12 crystals of two elements. Columns: transverse speed of sound and elastic constant C11. Values calculated with PET-OMat-S, run in UPET 0.3.1.

```
crystal     structure  transverse speed of sound (km/s)  C11 (GPa)
SiSe2           I-42d                              1.85       38.0
InBi           P4/nmm                              1.15       58.4
LaIn3      Cu3Au type                              1.86       79.2
Si3Ge5          P-43m                              3.50      118.5
In2Ni    antifluorite                              1.95      120.8
Al2Ru    antifluorite                              2.61      176.0
NbZn3      Cu3Au type                              2.99      188.6
MnPt3      Cu3Au type                              2.05      254.7
Ni6Pt            R-3m                              2.91      361.6
Ni2Rh       CdI2 type                              3.26      377.2
ReO3        ReO3 type                              4.10      591.0
TiB2           P6/mmm                              7.42      631.6
```

In most rows a higher transverse speed of sound goes with a higher elastic constant C11. Counterexample: transverse speed of sound of Si3Ge5 is higher than that of MnPt3 (3.50 km/s, 2.05 km/s), yet the elastic constant C11 of Si3Ge5 is lower (118.5 GPa, 254.7 GPa). 3 crystals contain indium. Their mean transverse speed of sound is 1.65 km/s, against 3.41 km/s for the rest.